I calculated the densities of 11 crystals that contain sodium with r2SCAN. The program used was VASP 6.6.1. The results are collected in the table. The mean atomic mass is not a calculated result. It follows directly from the chemical formula.

\begin{tabular}{lrr}
\hline
crystal & mean atomic mass (u) & density (g/cm³) \\
\hline
NaH (zinc blende) & 12.00 & 1.1 \\
NaHF2 (R-3m) & 15.50 & 2.2 \\
Na4MgSn (F-43m) & 39.16 & 2.3 \\
BaNa (CsCl type) & 80.16 & 2.5 \\
Na3TeH (Pm-3m) & 39.52 & 3.1 \\
NaF (CsCl type) & 20.99 & 3.2 \\
NaLi4Hg (F-43m) & 41.89 & 3.5 \\
NaLa (WC type) & 80.95 & 3.7 \\
NaI (CsCl type) & 74.95 & 3.8 \\
NaInTe (P-6m2) & 88.47 & 4.8 \\
NaTlTe2 (P-4m2) & 120.64 & 5.0 \\
\hline
\end{tabular}

Crystals with a higher mean atomic mass tend to have a higher density as well. This is a general trend and not a strict rule. One exception can be seen when BaNa is compared with NaF. BaNa has the higher mean atomic mass, 80.16 u against 20.99 u. But its density is lower, 2.5 g/cm³ against 3.2 g/cm³. BaNa has the heavier atoms of the two. Even so, it is the less dense crystal. Its volume per atom is 52.8 Å³, against 10.9 Å³ for NaF. Since density is mass per volume, this difference in volume explains the result. The highest density in the table belongs to NaTlTe2 (5.0 g/cm³). The lowest density belongs to NaH (1.1 g/cm³). I split the table into two groups. The 3 crystals that contain tellurium have a mean density of 4.3 g/cm³. For the rest, the mean is 2.8 g/cm³.